Here are work function and density of states near the Fermi level for 6 films that contain carbon. None of these are measured. They were calculated with revPBE in GPAW 26.7.0. The atomic positions and cells were first relaxed with PBE.

| crystal | crystal structure | film | work function (eV) | DOS within 0.2 eV of the Fermi level (states/eV per atom) |
|---|---|---|---|---|
| NbC(110) | zinc blende | 13.7 Å | 3.76 | 0.464 |
| TaSiC2(11-20) | P3m1 | 9.7 Å | 3.84 | 0.305 |
| TaAlSiC(11-20) | R3m | 6.1 Å | 3.95 | 0.415 |
| YCoC2(010) | Amm2 | 11.3 Å | 3.99 | 0.392 |
| TaNbC2(10-10) | R-3m | 5.5 Å | 4.01 | 0.358 |
| Si3GeSn2C4(11-20) | P3m1 | 5.2 Å | 4.47 | 0.267 |

As a rule, a higher density of states near the Fermi level comes with a smaller work function. The rule is not strict. The tendency does not hold for YCoC2(010) and TaSiC2(11-20). The density of states near the Fermi level is 0.392 states/eV per atom for YCoC2(010) and 0.305 states/eV per atom for TaSiC2(11-20). The work function is 3.99 eV for YCoC2(010) and 3.84 eV for TaSiC2(11-20), so larger for YCoC2(010). The density of states near the Fermi level ranges from 0.267 states/eV per atom for Si3GeSn2C4(11-20) to 0.464 states/eV per atom for NbC(110). 3 crystals here contain silicon. Their mean density of states near the Fermi level is 0.329 states/eV per atom. For the others, it is 0.405 states/eV per atom.